### Table of volume per atom, minimum direct gap and formation energy for crystals that contain copper

The table lists the volume per atom, minimum direct gap and formation energy of 11 crystals that contain copper, calculated with PBEsol in VASP. Unlike the calculated columns, the mean atomic mass comes from the formula.

```
crystal     structure  mean atomic mass (u)  volume per atom (Å³)  minimum direct gap (eV)  formation energy (eV/atom)
Ga5CuTe8        P-42m                 102.4                 29.29                      0.2                       −0.26
Ga2Cu2Te3S         C2                  85.2                 24.43                      0.4                       −0.31
NaCu7O4          C2/m                  44.3                 13.42                      0.9                       −0.53
Ga2Cu2SeS3         C2                  55.2                 19.04                      0.7                       −0.57
HfZnCu2Se4        I-4                  85.9                 22.41                      1.4                       −0.58
LiCu4BiO4          C2                  53.4                 13.21                      1.0                       −0.87
NaCuH2O2           Pm                  20.1                  9.42                      1.3                       −0.95
Rb2CuAsCl6      P-3m1                  52.2                 25.43                      1.5                       −1.19
K2ScCuI6        Fm-3m                  94.8                 36.07                      1.7                       −1.21
GaInCu2O4        R-3m                  47.0                 12.30                      1.0                       −1.25
NbCuSO2            Cc                  44.1                 13.16                      0.5                       −1.54
```

Values of volume per atom range from 9.42 Å³ for NaCuH2O2 to 36.07 Å³ for K2ScCuI6. The mean atomic mass is usually higher where the volume per atom is larger. Exceptions exist. One is Rb2CuAsCl6, whose volume per atom of 25.43 Å³ is larger than the 19.04 Å³ of Ga2Cu2SeS3, while its mean atomic mass of 52.2 u is lower than the 55.2 u of Ga2Cu2SeS3. The 5 crystals that contain oxygen have a mean volume per atom of 12.30 Å³, the others one of 26.11 Å³.